### Mean nearest-neighbour distance, density and formation energy for a set of crystals of space group P3m1

For 20 crystals of space group P3m1, the table shows the mean nearest-neighbour distance, density and formation energy. These were obtained from PBEsol calculations in VASP 6.6.1. Unlike the other columns, the mean atomic mass comes from the formula alone. Some of these crystals exist only on paper. Calculations like these do not show whether they can be made.

| crystal | mean nearest-neighbour distance (Å) | density (g/cm³) | formation energy (eV/atom) | mean atomic mass (u) |
|---|---|---|---|---|
| Hg3TeSe2 | 2.6881 | 8.0 | −0.162 | 147.9 |
| Pt3Ir5Si4 | 2.4280 | 15.9 | −0.475 | 138.2 |
| CuPdSnBi | 2.6679 | 10.2 | −0.208 | 124.4 |
| Cu2AuI3 | 2.5913 | 6.9 | −0.188 | 117.5 |
| Zn2Hg2Sb2BrCl | 2.6003 | 6.1 | −0.206 | 111.4 |
| Fe2Co5Pt3 | 2.4850 | 13.4 | 0.106 | 99.2 |
| CuAgRu | 2.6150 | 10.9 | 0.339 | 90.8 |
| Ge7Pb | 2.4874 | 6.0 | 0.121 | 89.5 |
| Al3In3Sb4As2 | 2.6151 | 4.9 | −0.141 | 88.5 |
| Ni2TeO | 2.0283 | 7.3 | −0.266 | 65.2 |
| Si2Sn3C3 | 2.1686 | 5.6 | 0.735 | 56.0 |
| Ni7Si2Ge2 | 2.3070 | 7.9 | −0.412 | 55.7 |
| Al2In4P3N3 | 2.1877 | 4.9 | −0.167 | 54.0 |
| VMnAsP | 2.3440 | 6.5 | −0.551 | 52.9 |
| AlGa2In3N6 | 1.9910 | 6.2 | −0.379 | 49.6 |
| ZnCdCuO3 | 1.9887 | 6.2 | −0.934 | 48.2 |
| HfSi2GeO8 | 1.6586 | 2.9 | −2.655 | 36.3 |
| ZrSi4C5 | 1.9138 | 3.8 | −0.110 | 26.4 |
| Al6AsN5 | 1.9372 | 3.5 | −1.159 | 25.6 |
| Si3C | 2.0179 | 2.8 | 0.275 | 24.1 |

In most cases, a larger mean nearest-neighbour distance goes with a higher mean atomic mass. Al3In3Sb4As2 and Pt3Ir5Si4 go against this tendency. The mean nearest-neighbour distance of Al3In3Sb4As2 is larger, 2.6151 Å against 2.4280 Å. Yet its mean atomic mass is lower, 88.5 u against 138.2 u. At the top of the range in mean nearest-neighbour distance stands Hg3TeSe2, with 2.6881 Å. At the bottom stands HfSi2GeO8, with 1.6586 Å.